Here we give calculated band gap, energy above the bulk and electron affinity for 12 sheets that contain nickel. All values come from rev-vdW-DF2 runs in VASP 6.6.1.

| crystal | form | band gap (eV) | energy above the bulk (J/m²) | electron affinity (eV) |
|---|---|---|---|---|
| NiH2O2 | single layer | 0.68 | 0.541 | 1.88 |
| NiPbI4 | 2 layers | 0.50 | 0.231 | 5.32 |
| CdNi2Br6 | single layer | 0.83 | 0.219 | 5.49 |
| V2NiO6 | 2 layers | 0.88 | 0.277 | 5.61 |
| Ni2BrCl3 | single layer | 0.74 | 0.226 | 5.65 |
| NiCl2 | 2 layers | 0.89 | 0.245 | 5.75 |
| MnNi2Cl6 | 2 layers | 0.47 | 0.235 | 5.80 |
| TiNiCl6 | 2 layers | 1.19 | 0.227 | 5.83 |
| CoNiBr4 | single layer | 0.00 | 0.236 | 5.95 |
| NiPO3 | 2 layers | 0.67 | 0.366 | 6.62 |
| NiPtO4 | 2 layers | 0.46 | 0.337 | 7.08 |
| NiO2 | 3 layers | 0.87 | 0.312 | 7.34 |

Within this set, band gap and energy above the bulk appear unrelated. The band gap of NiH2O2 is 0.68 eV and that of NiPO3 is 0.67 eV, nearly equal, but the energies above the bulk differ clearly, 0.541 J/m² versus 0.366 J/m². The largest band gap in the table belongs to TiNiCl6 (1.19 eV), the smallest to CoNiBr4 (0.00 eV).